A table of computed basal-plane lattice thermal conductivity at 300 K and minimum optical phonon frequency for crystals that contain arsenic

We report the basal-plane lattice thermal conductivity at 300 K and minimum optical phonon frequency of 11 crystals that contain arsenic. All values were computed with PBEsol in the unnamed plane-wave code.

| crystal | structure | basal-plane lattice thermal conductivity at 300 K (W/(m K)) | min. optical phonon at Γ (cm⁻¹) |
|---|---|---|---|
| Al3GaIn2As6 | P3m1 | 18.80 | 32.3 |
| Al5Sb4As | R3m | 28.80 | 37.5 |
| Al3Ga2As5 | I-4m2 | 36.87 | 59.8 |
| Ga3SbAsP | P3m1 | 20.39 | 45.4 |
| In6SbAs3P2 | P3m1 | 10.32 | 25.3 |
| Ga5InAs6 | P3m1 | 18.44 | 33.2 |
| GaIn2SbAs2 | I-4m2 | 8.79 | 38.5 |
| Ga7Sb2As2P3 | R3m | 17.41 | 31.7 |
| GaAs | wurtzite | 31.87 | 54.2 |
| Cu2AgAsSe4 | I-42m | 1.56 | 27.1 |
| AlGaIn2As4 | R3m | 17.85 | 36.8 |

Al3Ga2As5 has the highest minimum optical phonon frequency in the table, at 59.8 cm⁻¹. In6SbAs3P2 has the lowest, at 25.3 cm⁻¹. We observe a positive trend between the minimum optical phonon frequency and the basal-plane lattice thermal conductivity at 300 K. Exceptions may occur. An exception appears for GaIn2SbAs2 and Al3GaIn2As6. Their minimum optical phonon frequencies are 38.5 cm⁻¹ and 32.3 cm⁻¹, so the minimum optical phonon frequency of GaIn2SbAs2 is higher. Their basal-plane lattice thermal conductivities at 300 K are 8.79 W/(m K) and 18.80 W/(m K), so the basal-plane lattice thermal conductivity at 300 K of GaIn2SbAs2 is lower. We separate the 8 crystals that contain gallium from the rest. Their mean minimum optical phonon frequency is 41.5 cm⁻¹, against 30.0 cm⁻¹ for the others.

Such calculations leave open whether each of these crystals can be made. Some are so far known only on paper.